## Calculated Fermi velocity and net spin moment per atom for crystals that contain selenium

Entries: 9 crystals that contain selenium. Columns: Fermi velocity and net spin moment per atom, as calculated with PBEsol in FLEUR MaX-R8.1. These calculations use structures previously relaxed with PBE. The atomic mass column is taken from the formula and was not calculated.

```
crystal  structure  mean Fermi velocity (×10⁵ m/s)  net moment per atom (μB)  mean atomic mass (u)
FeCuSe2       P3m1                           1.953                      0.92                    69
V2SeS        P-6m2                           1.984                      0.93                    53
TiCrSe2      P-3m1                           2.739                      0.97                    64
VSe      NiAs type                           2.239                      1.11                    65
Mn2TeSe        R3m                           1.725                      2.45                    79
Mn2TeSe       P3m1                           1.489                      2.48                    79
TbSe     rock salt                           0.575                      2.77                   119
EuSe     rock salt                           1.482                      3.48                   115
Eu2TeSe       R-3m                           1.445                      3.49                   128
```

Crystals with a higher mean atomic mass mostly have a lower Fermi velocity. The comparison between TiCrSe2 and V2SeS breaks the pattern. The mean atomic mass is 64 u for TiCrSe2 and 53 u for V2SeS, but the Fermi velocity of TiCrSe2, 2.739 ×10⁵ m/s, is higher than the 1.984 ×10⁵ m/s found for V2SeS. The Fermi velocity is highest for TiCrSe2 and lowest for TbSe, at 2.739 ×10⁵ m/s and 0.575 ×10⁵ m/s.